Calculations with HSE06, run in PySCF, provide the minimum direct gaps of the 7 crystals that contain hydrogen listed below. The atomic positions and cell shapes had been optimized beforehand with PBEsol. The mean atomic mass given in the table is derived from the composition rather than from the calculations.

| crystal | structure | minimum direct gap (eV) | mean atomic mass (u) |
|---|---|---|---|
| H4BrN | P-43m | 5.520 | 16.32 |
| RbKH2 | P4/mmm | 4.549 | 31.65 |
| KH | rock salt | 4.253 | 20.05 |
| CsRbH2 | P4/mmm | 3.794 | 55.10 |
| RbH | rock salt | 3.586 | 43.24 |
| CsH | rock salt | 2.800 | 66.96 |
| RbTlH2 | P4/mmm | 1.699 | 72.97 |

At the upper end of the range of minimum direct gaps stands H4BrN with 5.520 eV, and at the lower end RbTlH2 with 1.699 eV. A larger minimum direct gap is usually accompanied by a lower mean atomic mass in this table. Not every crystal fits. RbKH2 has a larger minimum direct gap than KH (4.549 eV against 4.253 eV), but a higher mean atomic mass (31.65 u against 20.05 u). Descending one group of the periodic table, as in KH 4.253 eV, RbH 3.586 eV, CsH 2.800 eV, the minimum direct gap falls steadily.